## On the band gap and effective electron mass of crystals of four elements

What follows is a table of 6 crystals of four elements together with their band gap and effective electron mass. The values are not measured but calculated, using AM05 as implemented in Elk 10.4.9. Before these calculations were made, the structures had been relaxed with a different method, PBEsol. Unlike the other columns, the mean atomic mass requires no calculation of this kind, since it is fixed by the formula alone.

<table>
<tr><th>crystal</th><th>structure</th><th>band gap (eV)</th><th>mean atomic mass (u)</th><th>electron mass (mₑ)</th></tr>
<tr><td>Cs2AgAsCl6</td><td>Fm-3m</td><td>1.1</td><td>66.13</td><td>0.34</td></tr>
<tr><td>K2TaBiO6</td><td>Fm-3m</td><td>0.6</td><td>56.41</td><td>0.26</td></tr>
<tr><td>ScPbSe2I</td><td>I-4m2</td><td>0.9</td><td>107.40</td><td>0.25</td></tr>
<tr><td>KLiSnN2</td><td>P-4m2</td><td>0.7</td><td>38.55</td><td>0.22</td></tr>
<tr><td>ScSnSe2I</td><td>I-4m2</td><td>0.6</td><td>89.70</td><td>0.19</td></tr>
<tr><td>Ag2PbAsI</td><td>P3m1</td><td>0.4</td><td>124.95</td><td>0.12</td></tr>
</table>

A tendency can be seen between the two properties, in that a larger band gap usually comes with a larger effective electron mass. The tendency does not hold everywhere. Compared with K2TaBiO6, KLiSnN2 has the larger band gap (0.7 eV against 0.6 eV) but an effective electron mass that is smaller, 0.22 mₑ against 0.26 mₑ. The 3 crystals that contain iodine have a mean effective electron mass of 0.19 mₑ, whereas the others average 0.27 mₑ. The effective electron masses range from 0.12 mₑ for Ag2PbAsI up to 0.34 mₑ for Cs2AgAsCl6.

A calculation of this kind cannot decide whether a crystal can be made, and some of the crystals here exist only on paper.